Films with (110) faces and their mean nearest-neighbour distance and surface energy

For this table we took 8 films with (110) faces and ran PET-OMat-S calculations in UPET 0.3.1 to get their mean nearest-neighbour distance and surface energy.

| crystal | crystal structure | film | mean nearest-neighbour distance (Å) | surface energy (J/m²) |
|---|---|---|---|---|
| KCl(110) | CsCl type | 13.6 Å | 3.291 | 0.18 |
| In(110) | I4/mmm | 12.2 Å | 3.312 | 0.30 |
| La2GaIn(110) | P4/mmm | 5.4 Å | 3.220 | 0.71 |
| TiCrN2(110) | P4/mmm | 8.3 Å | 2.045 | 0.88 |
| Al2Pd3(110) | I4/mmm | 6.5 Å | 2.536 | 1.20 |
| ScInCu2(110) | Heusler | 4.5 Å | 2.689 | 1.25 |
| ZrCoBi(110) | half-Heusler | 11.0 Å | 2.587 | 1.37 |
| Fe3Ni2(110) | I4/mmm | 5.3 Å | 2.469 | 2.48 |

- As a tendency rather than a strict rule, the crystals with the higher surface energies had the smaller mean nearest-neighbour distances.
- An exception we marked was ZrCoBi(110). Its surface energy of 1.37 J/m² was higher than the 0.88 J/m² of TiCrN2(110), but its mean nearest-neighbour distance of 2.587 Å came out larger than the 2.045 Å of TiCrN2(110).
- Looking down the mean nearest-neighbour distance column, In(110) came out on top with 3.312 Å, while TiCrN2(110) was at the other end with 2.045 Å.